# Fermi velocity and maximum atomic spin moment for a set of crystals that contain manganese

For 14 crystals that contain manganese, the Fermi velocity and maximum atomic spin moment were calculated with PBEsol, using SIESTA, and the results are collected in the following table.

| crystal | mean Fermi velocity (×10⁵ m/s) | max. spin moment of an atom (μB) |
|---|---|---|
| Mn2AsCl (P3m1) | 1.61 | 4.39 |
| Mn2TeSe (R3m) | 1.86 | 4.55 |
| MnFe2Co (P4mm) | 2.33 | 2.58 |
| VMnP2 (P-3m1) | 2.55 | 1.54 |
| MnFe3 (R-3m) | 2.72 | 2.07 |
| MnZn (CsCl type) | 3.11 | 2.85 |
| MnFePd2 (I-4m2) | 3.31 | 3.78 |
| MnAs (P6_3/mmc) | 3.43 | 3.41 |
| MnFeNiPd (P4mm) | 3.52 | 3.61 |
| MnAl2Cu (P4/mmm) | 4.40 | 2.03 |
| MnW (Cmmm) | 4.50 | 1.49 |
| LaMnAu2 (P4/mmm) | 4.57 | 3.96 |
| MnZn3 (Cu3Au type) | 5.00 | 2.63 |
| MnAlAu2 (Heusler) | 8.05 | 3.90 |

At one end of the range lies Mn2TeSe, whose maximum atomic spin moment of 4.55 μB is the largest in the table. At the other end lies MnW, with 1.49 μB. When the maximum atomic spin moment is compared with the Fermi velocity, no consistent pattern is found for these crystals. If MnFe2Co is compared with MnZn3, the values of maximum atomic spin moment, 2.58 μB and 2.63 μB, are seen to be close, while those of Fermi velocity, 2.33 ×10⁵ m/s and 5.00 ×10⁵ m/s, are not.